This table holds defect formation energy, outward shift of the neighbours and maximum shift of a host atom for 14 point defects in crystals that contain gallium, each obtained from PBEsol calculations run in Quantum ESPRESSO 7.5.

| crystal | crystal structure | defect | defect formation energy (eV) | mean outward shift of neighbours (Å) | max. shift of a host atom (Å) |
|---|---|---|---|---|---|
| AlGa4InN6 | P3m1 | Ga vacancy (site 4 of 4), cell of 35 atoms | 7.6 | 0.21 | 0.31 |
| InGaZnO4 | R3m | Ga vacancy, cell of 27 atoms | 8.6 | 0.17 | 0.44 |
| YSc2GaN4 | Pmmm | Ga vacancy, cell of 31 atoms | 5.8 | 0.13 | 0.19 |
| Sc5GaN6 | P-6m2 | N vacancy (site 4 of 4), cell of 35 atoms | 2.5 | 0.07 | 0.12 |
| YScGaInN4 | P2/m | In-on-Sc antisite, cell of 32 atoms | 4.2 | 0.05 | 0.13 |
| GaBP2 | P3m1 | P-on-Ga antisite (site 1 of 2), cell of 32 atoms | 1.8 | 0.04 | 0.14 |
| GaAl3N4 | P-43m | N vacancy, cell of 31 atoms | 5.4 | -0.03 | 0.06 |
| Sc2AlGaO6 | R3 | Ga-on-Sc antisite (site 1 of 2), cell of 40 atoms | 4.1 | -0.06 | 0.11 |
| GaMo2C | P6_3/mmc | C vacancy, cell of 31 atoms | 0.2 | -0.11 | 0.11 |
| AlGaIn2O6 | Cm | Al-on-In antisite (7-fold site), cell of 30 atoms | -3.3 | -0.12 | 0.25 |
| GaInP2 | R3m | P vacancy (next to 3 Ga and 1 In), cell of 27 atoms | 3.1 | -0.12 | 0.87 |
| Ga2In2AsP3 | R3m | Ga vacancy (next to 4 P), cell of 31 atoms | 3.7 | -0.18 | 0.52 |
| GaIn3P4 | P-43m | Ga vacancy, cell of 31 atoms | 4.4 | -0.21 | 0.21 |
| GaAs | wurtzite | Ga vacancy, cell of 35 atoms | 3.0 | -0.23 | 0.34 |

The maximum shift of a host atom and the outward shift of the neighbours do not follow each other in any clear way here. Mean maximum shift of a host atom: 0.39 Å for the 7 entries that contain indium, 0.15 Å for the rest.